The table below lists the calculated Young's modulus and formation energy of 6 crystals that contain strontium, obtained with r2SCAN in VASP.

```
crystal           Young's modulus (GPa)  formation energy (eV/atom)
SrIn2 (P6/mmm)                       44                      -0.545
BaSrPb4 (P2/m)                       44                      -0.592
SrCu2S2 (I4/mmm)                     71                      -1.073
Sr3PbO (Pm-3m)                       91                      -1.661
BaSrAgSbO6 (I-4)                    121                      -1.960
SrCaO2 (R-3m)                       168                      -3.102
```

If the rows are compared pairwise, the one with the higher Young's modulus usually has the lower formation energy. Among the crystals, 3 contain oxygen. Their mean formation energy is -2.241 eV/atom, while that of the others is -0.737 eV/atom. Of all entries, SrIn2 shows the highest formation energy (-0.545 eV/atom), while SrCaO2 shows the lowest (-3.102 eV/atom).